The Fermi velocity and density of states near the Fermi level listed here for 6 crystals of four elements are calculated values (PBE+SOC, VASP). Structures were relaxed beforehand with PBE. Mean atomic masses come from the chemical formulas, not from the calculations.

```
crystal   structure  mean Fermi velocity (×10⁵ m/s)  DOS within 0.2 eV of the Fermi level (states/eV per atom)  mean atomic mass (u)
ZrHfCN         P3m1                             5.0                                                       0.32                    74
HfNbCN         P3m1                             4.7                                                       0.17                    74
NbSnPbC        P3m1                             4.2                                                       0.62                   108
HfTiCN         P3m1                             4.0                                                       0.40                    63
HfMoCN         P3m1                             3.8                                                       0.37                    75
NiAgAsBr        R3m                             3.2                                                       0.67                    80
```

The highest density of states near the Fermi level belongs to NiAgAsBr, at 0.67 states/eV per atom, and the lowest density of states near the Fermi level to HfNbCN, at 0.17 states/eV per atom. Sorting by density of states near the Fermi level roughly reverses the order by Fermi velocity, with lower Fermi velocities mostly among crystals of higher density of states near the Fermi level. An exception: NbSnPbC has a higher density of states near the Fermi level than HfMoCN (0.62 states/eV per atom against 0.37 states/eV per atom), yet its Fermi velocity is higher (4.2 ×10⁵ m/s against 3.8 ×10⁵ m/s).